## The surface energy and density of states near the Fermi level of films with (100) faces

For 11 films with (100) faces, the table gives the surface energy and density of states near the Fermi level. The values come from calculations with PBEsol, carried out in GPAW.

| crystal | crystal structure | film | surface energy (J/m²) | DOS within 0.2 eV of the Fermi level (states/eV per atom) |
|---|---|---|---|---|
| Cu2AgSn(100) | Pmn2_1 | 8.9 Å | 0.928 | 0.3 |
| HfGeTe(100) | P4/nmm | 3.8 Å | 0.951 | 0.7 |
| YGa3Pt(100) | I-4m2 | 8.1 Å | 1.318 | 0.5 |
| Al2Cu(100) | C2/m | 4.0 Å | 1.331 | 0.4 |
| CaMnSi(100) | P4/nmm | 3.9 Å | 1.366 | 0.9 |
| ZrPtSi2(100) | Pmn2_1 | 6.1 Å | 1.435 | 0.5 |
| MgMnGe(100) | P4/nmm | 7.7 Å | 1.526 | 0.6 |
| Co2NiSi6(100) | Immm | 7.5 Å | 1.862 | 0.5 |
| LaMnRuSi2(100) | I-4m2 | 4.1 Å | 1.965 | 0.9 |
| Ti2Cu(100) | I4/mmm | 7.2 Å | 2.325 | 1.2 |
| Ta5Nb(100) | P2/m | 5.7 Å | 2.933 | 1.1 |

- At 2.933 J/m², the surface energy of Ta5Nb(100) is the highest in the table. At the other end stands Cu2AgSn(100), with 0.928 J/m².
- On the whole, the crystals with the higher surface energy are also those with the higher density of states near the Fermi level.
- One exception is ZrPtSi2(100). Its surface energy of 1.435 J/m² exceeds the 0.951 J/m² of HfGeTe(100), but its density of states near the Fermi level (0.5 states/eV per atom) is lower than that of HfGeTe(100) (0.7 states/eV per atom).